**Crystals that contain lead: computed formation energy and band gap**

For 10 crystals that contain lead we compute the formation energy and band gap with PBE in Quantum ESPRESSO. The table gives the values. The mean atomic mass does not come from the calculations. It follows from the formula.

| crystal | formation energy (eV/atom) | mean atomic mass (u) | band gap (eV) |
|---|---|---|---|
| NbPb2SbO6 (Amm2) | -1.652 | 72.5 | 1.684 |
| Y6SnPb (P4/mmm) | -0.348 | 107.4 | 0.000 |
| SnPb3O (Pm-3m) | -0.293 | 151.3 | 0.000 |
| Si3Pb3N8 (P-6) | 0.165 | 58.4 | 0.000 |
| Ba2CaPbO (P4/mmm) | -1.375 | 107.6 | 0.000 |
| Pb4Sb2O (I4/mmm) | -0.233 | 155.5 | 0.000 |
| La2SnPbO6 (R-3) | -2.320 | 70.0 | 2.563 |
| PbAs2O6 (P-31m) | -1.201 | 50.3 | 2.137 |
| Zn4PbS5 (I-4m2) | -0.692 | 62.9 | 1.298 |
| CdPb3S4 (R-3m) | -0.535 | 107.8 | 0.725 |

The band gap and the formation energy tend to run in opposite directions: where the band gap is larger, the formation energy is usually lower. A case that does not fit is the comparison of CdPb3S4 (band gap 0.725 eV, formation energy -0.535 eV/atom) with Ba2CaPbO (band gap 0.000 eV, formation energy -1.375 eV/atom), where the larger band gap is accompanied by a higher formation energy.